This table gives calculated values, not measured ones: the minimum direct gap, mean nearest-neighbour distance and electron affinity of 6 films that contain silicon, obtained with RPBE in SIESTA.

| crystal | crystal structure | film | minimum direct gap (eV) | mean nearest-neighbour distance (Å) | electron affinity (eV) |
|---|---|---|---|---|---|
| ZrSiO4(110) | I4_1/amd | 9.4 Å | 4.213 | 1.7426 | 3.50 |
| SiO2(100) | rutile | 8.4 Å | 4.378 | 1.7567 | 4.15 |
| SiGeO4(110) | I4_1md | 8.6 Å | 2.397 | 1.7946 | 5.78 |
| Si2Sn3O10(001) | – | 8 Å, Si at the surface | 0.459 | 1.8265 | 7.37 |
| Si2C(100) | Imm2 | 9.7 Å | 0.735 | 1.9635 | 4.70 |
| Si2Pb(11-20) | P3m1 | 4.2 Å | 0.779 | 2.5314 | 4.04 |

Ranking the crystals by mean nearest-neighbour distance and by minimum direct gap gives broadly opposite orders, with a larger mean nearest-neighbour distance usually meaning a smaller minimum direct gap. Si2Pb(11-20) departs from this tendency: its mean nearest-neighbour distance is larger than that of Si2Sn3O10(001) (2.5314 Å against 1.8265 Å), yet its minimum direct gap is larger (0.779 eV against 0.459 eV). The mean nearest-neighbour distance ranges from 1.7426 Å for ZrSiO4(110) to 2.5314 Å for Si2Pb(11-20).